### Point defects in crystals that contain hafnium, change in volume per atom and density of states near the Fermi level

I ran PBEsol calculations in VASP on 11 point defects in crystals that contain hafnium to get their change in volume per atom and density of states near the Fermi level. The table gives the results.

| crystal | crystal structure | defect | change in volume (%) | DOS within 0.4 eV of the Fermi level (states/eV per atom) |
|---|---|---|---|---|
| Hf4Ti2C3N3 | C2/m | 11.1% B | 0.58 | 0.257 |
| ZrHf3N4 | Pmmm | 6.25% C | 0.51 | 0.288 |
| Zr2Hf3N5 | Immm | 10% C | 0.83 | 0.293 |
| Zr2HfN3 | Immm | 16.7% O | 0.18 | 0.341 |
| HfTiN2 | P4/mmm | 25% C | 1.50 | 0.347 |
| Hf4CrN5 | I4/m | C-doped, cell of 30 atoms | 0.43 | 0.379 |
| HfTi5N6 | P2/m | 10% W | 0.53 | 0.389 |
| Hf2GaSb3 | P-4m2 | Zn-doped, cell of 24 atoms | -0.11 | 0.392 |
| HfTi2N3 | P-3m1 | 8.33% Se | 6.04 | 0.409 |
| HfNiSi2 | Pmn2_1 | 25% Al | 5.44 | 0.433 |
| Hf6CN3 | Pm | 8.33% Zr | 0.35 | 0.466 |

The density of states near the Fermi level and the change in volume per atom appear unrelated here. Averaged over the 3 crystals that contain zirconium, the density of states near the Fermi level is 0.307 states/eV per atom. For the rest it is 0.384 states/eV per atom. The highest density of states near the Fermi level here belongs to Hf6CN3 with 8.33% Zr, at 0.466 states/eV per atom. At the other end is Hf4Ti2C3N3 with 11.1% B, with 0.257 states/eV per atom.